## Films with (001) faces and their ionisation energy, electron affinity and minimum direct gap

Each of the 9 films with (001) faces below appears with its ionisation energy, electron affinity and minimum direct gap, computed with HSE06 in Quantum ESPRESSO. With PBEsol, the crystal structures had been relaxed prior to the calculations reported here.

| crystal | crystal structure | film | ionisation energy (eV) | electron affinity (eV) | minimum direct gap (eV) |
|---|---|---|---|---|---|
| KH(001) | – | 11 Å, K at the surface | 4.506 | 0.653 | 4.440 |
| KNaH2(001) | – | 11 Å, Na at the surface | 5.026 | 1.212 | 4.407 |
| CaS(001) | rock salt | 8.5 Å | 5.427 | 1.854 | 3.573 |
| Si(001) | diamond | 5.4 Å, H-capped | 5.873 | 3.116 | 2.771 |
| CsBr(001) | rock salt | 10.8 Å | 6.411 | 1.099 | 5.312 |
| CsCl(001) | rock salt | 3.4 Å | 6.524 | 1.019 | 5.514 |
| RbBr(001) | rock salt | 6.8 Å | 6.603 | 1.261 | 5.341 |
| TiO2(001) | – | 7 Å, Ti at the surface | 6.606 | 3.519 | 3.195 |
| RbCl(001) | rock salt | 16.4 Å | 6.940 | 0.932 | 6.007 |

At 6.007 eV, the minimum direct gap of RbCl(001) is the largest in the table, while Si(001) has the smallest, 2.771 eV. There is a tendency for the electron affinity to be smaller where the minimum direct gap is larger. This does not hold for CsCl(001) and KH(001). The minimum direct gap of CsCl(001) is larger (5.514 eV against 4.440 eV), while its electron affinity is larger (1.019 eV against 0.653 eV).